## Table of density of states near the Fermi level, density and mean nearest-neighbour distance: crystals of space group P3m1

This table collects 9 crystals of space group P3m1. Their density of states near the Fermi level, density and mean nearest-neighbour distance were calculated with Quantum ESPRESSO 7.5 at the PBE level.

| crystal | DOS within 0.2 eV of the Fermi level (states/eV per atom) | density (g/cm³) | mean nearest-neighbour distance (Å) |
|---|---|---|---|
| AlSn | 0.508 | 5.3 | 2.9399 |
| ZnHgBiBr | 0.195 | 6.5 | 2.7395 |
| RuMo | 0.906 | 11.0 | 2.6902 |
| Zr3Ni2PdSi3 | 0.565 | 6.1 | 2.4952 |
| Ga3CoCu | 0.294 | 7.6 | 2.4401 |
| GePb3C2 | 0.243 | 8.4 | 2.3970 |
| TaNbC | 0.287 | 11.3 | 2.1947 |
| TiW4CN4 | 0.513 | 13.7 | 2.1760 |
| VWCN | 0.202 | 11.2 | 2.1359 |

Crystals with a larger mean nearest-neighbour distance tend to have a lower density, though not in every case. An example that goes the other way: the mean nearest-neighbour distance of RuMo (2.6902 Å) is larger than that of Ga3CoCu (2.4401 Å), and still RuMo has a higher density, 11.0 g/cm³ compared with 7.6 g/cm³. Among the crystals in the table, AlSn has the largest mean nearest-neighbour distance at 2.9399 Å, and VWCN has the smallest at 2.1359 Å. Whether every crystal here can be made is beyond what these calculations show. Some exist only as computed structures.